# Crystals of two elements and their calculated maximum zone-centre phonon frequencies without LO shift

For 8 crystals of two elements, we calculated the maximum zone-centre phonon frequencies without LO shift with PBEsol, using GPAW 26.7.0, and collect the results in the following table. Unlike the other columns, the mean atomic mass does not come from the calculations but simply from the formula.

```
crystal    structure  mean atomic mass (u)  max. phonon at Γ, no LO shift (cm⁻¹)
NbC          WC type                 52.46                                518.32
BaAu2         P6/mmm                177.09                                111.77
Zr3N            R-3c                 71.92                                517.16
CuRu       CsCl type                 82.31                                264.11
ZnNi          P4/mmm                 62.04                                268.95
MnSe       rock salt                 66.95                                192.48
SiS2          P3_121                 30.74                                534.45
HgTe     zinc blende                164.09                                110.37
```

- Looking down the table, one sees that the maximum zone-centre phonon frequency without LO shift mostly runs opposite to the mean atomic mass: crystals with a higher mean atomic mass usually have a lower maximum zone-centre phonon frequency without LO shift.
- BaAu2 is an exception to this trend: its mean atomic mass is higher than that of HgTe (177.09 u against 164.09 u), yet its maximum zone-centre phonon frequency without LO shift is higher (111.77 cm⁻¹ against 110.37 cm⁻¹).
- Of all entries, SiS2 shows the highest maximum zone-centre phonon frequency without LO shift, at 534.45 cm⁻¹, while HgTe shows the lowest maximum zone-centre phonon frequency without LO shift, at 110.37 cm⁻¹.